Calculated surface energy, electron affinity and ionisation energy of films with (100) faces that contain sulfur

For this exercise we take 10 films with (100) faces that contain sulfur and tabulate their surface energy, electron affinity and ionisation energy. Every value was calculated with PBEsol, using GPAW.

```
crystal          crystal structure    film  surface energy (J/m²)  electron affinity (eV)  ionisation energy (eV)
NaHS(100)                   P2_1/m  11.3 Å                  0.275                     2.0                    4.98
OsSnS(100)                  Pmn2_1   7.6 Å                  1.556                     4.4                    4.39
Cs2LiVS4(100)                 Fddd   5.8 Å                  0.797                     3.6                    3.66
SrAgSF(100)                 P4/nmm   4.0 Å                  0.656                     3.4                    4.62
KCuS2(100)                    Cmcm  13.5 Å                  0.208                     4.4                    4.71
BPS4(100)                      I-4  13.2 Å                  0.590                     3.4                    5.60
ZnCd4Se3S2(100)               Imm2   8.3 Å                  0.370                     4.3                    5.84
Zn2SeS(100)                 Pmn2_1   3.9 Å                  0.355                     3.2                    6.15
VBS4(100)                      I-4  10.1 Å                  0.263                     5.1                    5.25
KMnCuS2(100)                 I-4m2   7.8 Å                  0.528                     3.3                    3.53
```

In this table there is no clear relation between the electron affinity and the ionisation energy. No crystal in the table exceeds the electron affinity of VBS4(100), which is 5.1 eV, and none falls below that of NaHS(100), which is 2.0 eV.